### Table of electron affinity and band gap for films with (110) faces

9 films with (110) faces. Columns: electron affinity and band gap. Values calculated with PBE, run in VASP.

```
crystal,crystal structure,film,electron affinity (eV),band gap (eV)
SnPbTe2(110),P4/mmm,19.4 Å,3.638,0.661
TiO2(110),rutile,9.9 Å,6.017,1.348
Cs2LiCl3(110),Cmcm,4.2 Å,1.407,4.478
C(110),diamond,"16.4 Å, H-capped",0.989,1.998
CsI(110),CsCl type,16.5 Å,1.599,3.343
BP(110),zinc blende,8.0 Å,5.124,0.555
LiCl(110),rock salt,20.0 Å,1.579,5.197
GaP(110),zinc blende,17.5 Å,4.158,1.136
Cs3K2Cl5(110),P4/mmm,11.5 Å,1.151,4.199
```

Crystals with a larger electron affinity mostly have a smaller band gap. LiCl(110) and C(110) go against the trend. Electron affinity: 1.579 eV and 0.989 eV. Band gap: 5.197 eV and 1.998 eV, so the band gap of LiCl(110) is larger.

Another exception: the electron affinity of TiO2(110) is larger than that of SnPbTe2(110) (6.017 eV vs. 3.638 eV), yet the band gap of TiO2(110) is larger (1.348 eV vs. 0.661 eV). Of all entries, TiO2(110) has the largest electron affinity and C(110) the smallest (6.017 eV and 0.989 eV). 3 crystals contain chlorine. Their mean electron affinity is 1.379 eV, against 3.587 eV for the rest.